Band gap and surface energy relative to the bulk and H2 of films that contain silicon

Listed are 6 films that contain silicon with their band gap and surface energy relative to the bulk and H2, all computed at the r2SCAN level in GPAW 26.7.0.

| crystal | crystal structure | film | band gap (eV) | surface energy against bulk and H2 (J/m²) |
|---|---|---|---|---|
| SiC(10-10) | wurtzite | 10.7 Å, H-capped | 3.2 | -0.007 |
| Si5Ge(100) | Imm2 | 3.9 Å, H-capped | 2.3 | 0.172 |
| SiGe5(100) | I-4m2 | 4.0 Å, H-capped | 2.3 | 0.309 |
| Si2Ge3Sn(100) | Pmn2_1 | 6.1 Å, H-capped | 1.7 | 0.258 |
| SiGe4(100) | C2/m | 11.5 Å, H-capped | 1.3 | 0.495 |
| SiSn(001) | Pmma | 18.3 Å, H-capped | 0.3 | 0.905 |

As a rule, the surface energy relative to the bulk and H2 is lower where the band gap is larger. The tendency fails for SiGe5(100) compared with Si2Ge3Sn(100): band gap 2.3 eV against 1.7 eV, yet surface energy relative to the bulk and H2 0.309 J/m² against 0.258 J/m², so its surface energy relative to the bulk and H2 is higher despite its larger band gap. The surface energy relative to the bulk and H2 ranges from -0.007 J/m² for SiC(10-10) to 0.905 J/m² for SiSn(001).